**Crystals that contain germanium: minimum direct gap, effective electron mass and effective hole mass**

In the following table, 6 crystals that contain germanium are compared by their minimum direct gap, effective electron mass and effective hole mass. These values come from calculations with optB86b-vdW in VASP. Before these calculations, the crystal structures were relaxed with PBEsol, which is another method.

| crystal | minimum direct gap (eV) | electron mass (mₑ) | hole mass (mₑ) |
|---|---|---|---|
| Si7Ge3 (Imm2) | 0.42 | 0.2 | 0.2 |
| Ba2SiGeF12 (C2/m) | 6.16 | 1.0 | 3.4 |
| Mg2GeO4 (P-3m1) | 3.53 | 0.4 | 5.7 |
| Zn2GeO3 (P3m1) | 0.86 | 0.8 | 2.4 |
| Ge3C5 (P-43m) | 1.71 | 0.4 | 0.5 |
| Sr2ZrGeO6 (Amm2) | 2.80 | 0.4 | 1.5 |

Looking at the minimum direct gap, the two ends of the range are Ba2SiGeF12 with 6.16 eV and Si7Ge3 with 0.42 eV. There is a general tendency for the effective hole mass and the minimum direct gap to rise together, so a larger effective hole mass usually comes with a larger minimum direct gap. Mg2GeO4 departs from this tendency: its effective hole mass is larger than that of Ba2SiGeF12 (5.7 mₑ against 3.4 mₑ), yet its minimum direct gap is smaller (3.53 eV against 6.16 eV).